Using SIESTA with AM05, we computed bulk modulus, shear modulus and formation energy for 6 crystals that contain calcium. The values follow.

```
crystal           bulk modulus (GPa)  shear modulus (GPa)  formation energy (eV/atom)
CaO (rock salt)                  113                   81                      -3.066
SrCaO2 (R-3m)                    100                   68                      -2.941
NaCaLaCl6 (P312)                  29                   11                      -2.421
NaCaLaBr6 (P312)                  24                    9                      -2.139
CaCu2S2 (I4/mmm)                  83                   20                      -0.883
CaIn2Te4 (I-4)                    21                    7                      -0.601
```

Values of formation energy run from -3.066 eV/atom (CaO) up to -0.601 eV/atom (CaIn2Te4). Where the shear modulus is higher, the formation energy is usually lower. This does not hold for CaCu2S2 and NaCaLaCl6. Although CaCu2S2 has the higher shear modulus (20 GPa against 11 GPa), its formation energy of -0.883 eV/atom is higher than the -2.421 eV/atom of NaCaLaCl6.